Mean nearest-neighbour distance and density of crystals that contain antimony from calculation

For 8 crystals that contain antimony, the mean nearest-neighbour distance and density listed here were calculated with RPBE, using VASP. The mean atomic mass in the table is not a result of the calculations but follows from the formula.

```
crystal,structure,mean atomic mass (u),mean nearest-neighbour distance (Å),density (g/cm³)
GaInSb2,R3m,107.0,2.772,5.157
GaInSb2,P3m1,107.0,2.777,5.159
GaSb,wurtzite,95.7,2.718,5.124
BaMg2Sb2,P-3m1,85.9,3.072,4.176
Al2BSb3,I-4m2,71.7,2.553,4.457
BiSbN2Cl2,Cmmm,71.6,2.405,5.645
Zn3Sb2P4,P-43m,62.6,2.606,4.165
AlGaSbN,P-6m2,58.1,2.411,4.478
```

Across the table, the mean nearest-neighbour distance is largest for BaMg2Sb2 (3.072 Å) and smallest for BiSbN2Cl2 (2.405 Å). Where the mean nearest-neighbour distance is larger, the mean atomic mass is usually higher too. Against this tendency, BaMg2Sb2 has a larger mean nearest-neighbour distance than GaInSb2 (R3m) (3.072 Å against 2.772 Å) but a lower mean atomic mass (85.9 u against 107.0 u).